Table of computed Debye temperature, Poisson's ratio and Young's modulus for crystals that contain potassium

The following table presents the Debye temperature, Poisson's ratio and Young's modulus of 11 crystals that contain potassium, as calculated with LDA using VASP. Unlike the other quantities, the mean atomic mass is determined by the formula alone and was not calculated.

| crystal | structure | elastic Debye temperature (K) | Poisson's ratio | mean atomic mass (u) | Young's modulus (GPa) |
|---|---|---|---|---|---|
| Cs3KCl4 | Im-3m | 202.0 | 0.261 | 72.45 | 36.34 |
| RbKSn2O3 | R-3m | 275.8 | 0.205 | 58.57 | 59.95 |
| K2TaNbS6 | P4/mmm | 388.9 | 0.294 | 54.44 | 114.70 |
| K2Te | antifluorite | 158.0 | 0.308 | 68.60 | 19.35 |
| K2HCl | P4/mmm | 283.2 | 0.268 | 28.66 | 29.84 |
| K2TaNbO6 | P4/mmm | 663.0 | 0.246 | 44.80 | 322.49 |
| KF | rock salt | 354.3 | 0.294 | 29.05 | 54.92 |
| KNbO3 | R3m | 517.4 | 0.340 | 36.00 | 164.20 |
| KW3 | Fm-3m | 257.2 | 0.363 | 147.65 | 153.44 |
| K2SnBi2S6 | P-31m | 221.3 | 0.284 | 73.38 | 46.74 |
| K4SeS | P4/mmm | 218.0 | 0.304 | 44.57 | 25.87 |

A higher Debye temperature is, for the most part, accompanied by a higher Young's modulus. One deviation concerns KF and KW3. The Debye temperature is higher for KF, at 354.3 K against 257.2 K, but the Young's modulus of KF, 54.92 GPa, is lower than that of KW3, 153.44 GPa. Among the crystals in the table, 3 contain niobium. Their mean Debye temperature is 523.1 K, compared with 246.2 K for the remainder. Of all the entries, K2TaNbO6 shows the highest Debye temperature (663.0 K), while K2Te shows the lowest Debye temperature (158.0 K).